The table lists the formation energy and mean nearest-neighbour distance of 12 crystals that contain germanium, calculated with rev-vdW-DF2 in VASP.

| crystal | structure | formation energy (eV/atom) | mean nearest-neighbour distance (Å) |
|---|---|---|---|
| GeSn3C6 | R3m | 0.977 | 1.88 |
| Ge3I4Br2 | P-3m1 | −0.696 | 2.96 |
| Ge4Te4SeS3 | P3m1 | −0.073 | 2.67 |
| SiGe7C8 | P3m1 | 0.657 | 1.89 |
| ZrGe2PbTe5 | P3m1 | −0.376 | 2.89 |
| Cr2Ge2O5 | P-3m1 | −1.439 | 2.06 |
| Ta4Ge3Sn4C5 | P3m1 | 0.410 | 2.31 |
| GeBi2Sb2S7 | P3m1 | −0.397 | 2.73 |
| Ta4Ge3Sn2C3 | P3m1 | 0.486 | 2.31 |
| GeAs2CS5 | P3m1 | 0.319 | 2.40 |
| Mn2Ge2TeSe3 | Pm | −0.162 | 2.68 |
| GeSnSb4Te5S3 | Cm | −0.203 | 2.80 |

As a tendency, the mean nearest-neighbour distance and the formation energy move in opposite directions. Mn2Ge2TeSe3 has a larger mean nearest-neighbour distance than Cr2Ge2O5, 2.68 Å against 2.06 Å. Its formation energy is nevertheless higher, −0.162 eV/atom against −1.439 eV/atom.